**Results on band gap, formation energy and mean nearest-neighbour distance for crystals that contain selenium**

Calculations with GPAW at the r2SCAN level have now been completed for 7 crystals that contain selenium, and the table gives their band gap, formation energy and mean nearest-neighbour distance. The column of mean atomic masses follows from each formula and needs no calculation.

| crystal | structure | mean atomic mass (u) | band gap (eV) | formation energy (eV/atom) | mean nearest-neighbour distance (Å) |
|---|---|---|---|---|---|
| Cu2GeSe3 | Imm2 | 72.77 | 0.0 | -0.30 | 2.389 |
| GeSb2Se4 | I-4m2 | 90.29 | 0.0 | -0.14 | 2.814 |
| Cs4TiSe4 | P-43m | 99.49 | 2.5 | -1.44 | 2.955 |
| Ga2TeSe | P4/mmm | 86.50 | 0.0 | 0.05 | 3.011 |
| SnPb5TeSe5 | P3m1 | 139.76 | 0.5 | -0.59 | 3.058 |
| BaSe | rock salt | 108.15 | 2.3 | -2.37 | 3.330 |
| Cs2Se | antifluorite | 114.93 | 2.2 | -1.29 | 3.659 |

At 3.659 Å, the mean nearest-neighbour distance of Cs2Se is the largest in the set, while Cu2GeSe3 comes lowest with 2.389 Å. Where the mean atomic mass is higher, the mean nearest-neighbour distance is usually larger too. For GeSb2Se4 and Ga2TeSe, things go the other way: GeSb2Se4 leads in mean atomic mass with 90.29 u against 86.50 u, but its mean nearest-neighbour distance is smaller, at 2.814 Å compared with 3.011 Å.